Formation energy, volume per atom and density computed for a set of crystals that contain molybdenum

The table lists the formation energy, volume per atom and density of 8 crystals that contain molybdenum, calculated with mBEEF in VASP. The mean atomic mass is not a result of the calculations but follows from the formula.

```
crystal    structure  mean atomic mass (u)  formation energy (eV/atom)  volume per atom (Å³)  density (g/cm³)
Mo3C2         P4/mbm                  62.4                        0.33                  10.8             9.58
Al10WMo         P321                  45.8                       -0.23                  15.0             5.08
NbRuMo2        F-43m                  96.5                       -0.06                  15.4            10.41
TaW2Mo       Heusler                 161.1                       -0.09                  15.8            16.96
NbWMo2         F-43m                 117.2                       -0.08                  15.8            12.28
Mo2P3          P-6m2                  57.0                       -0.49                  15.3             6.18
Al2Mo3        P4/mbm                  68.4                        0.00                  15.0             7.58
Zr2TiMoN2       Amm2                  59.0                       -1.09                  13.9             7.05
```

For the 3 crystals that contain tungsten, the mean volume per atom is 15.5 Å³, against 14.1 Å³ for the rest. Most crystals with a higher mean atomic mass also show a larger volume per atom. Mo3C2 and Al10WMo are one exception to this tendency: Mo3C2 has the higher mean atomic mass (62.4 u against 45.8 u), yet its volume per atom is smaller (10.8 Å³ against 15.0 Å³).